The following table covers 15 crystals of three elements. The formation energies given there were calculated in GPAW with r2SCAN. The mean atomic mass is simply derived from the formula and is not a calculated result.

| crystal | formation energy (eV/atom) | mean atomic mass (u) |
|---|---|---|
| LaCu2Pt3 (Cmmm) | -0.70 | 141.87 |
| In4PbTe3 (I4/mcm) | -0.27 | 131.16 |
| NbPtMo2 (P4_2/mmc) | -0.21 | 119.97 |
| In2SbAs (P3m1) | -0.29 | 106.58 |
| HfWN2 (P-6) | -1.14 | 97.59 |
| GeSnSe4 (I-4) | -0.35 | 84.54 |
| Ga2SbAs (P-6m2) | 0.02 | 84.03 |
| CuBiO2 (P2_1/m) | -0.95 | 76.13 |
| V6InSn (Pm-3) | -0.01 | 67.40 |
| YAlNi (P-62m) | -0.61 | 58.19 |
| ZnAsS (Pnma) | -0.40 | 57.45 |
| Ga5In3C6 (Pm) | 0.68 | 54.65 |
| Ni2SiGe (Pmc2_1) | -0.35 | 54.53 |
| ZrNbN2 (C2/m) | -1.54 | 53.04 |
| TaAl10Cu (R-3) | -0.06 | 42.86 |

The mean atomic mass does not follow the formation energy in any clear way here. Of the crystals in the table, 4 contain indium. Their mean formation energy is 0.03 eV/atom, while that of the others is -0.57 eV/atom. At 0.68 eV/atom, the formation energy of Ga5In3C6 is the highest in the table. That of ZrNbN2, at -1.54 eV/atom, is the lowest.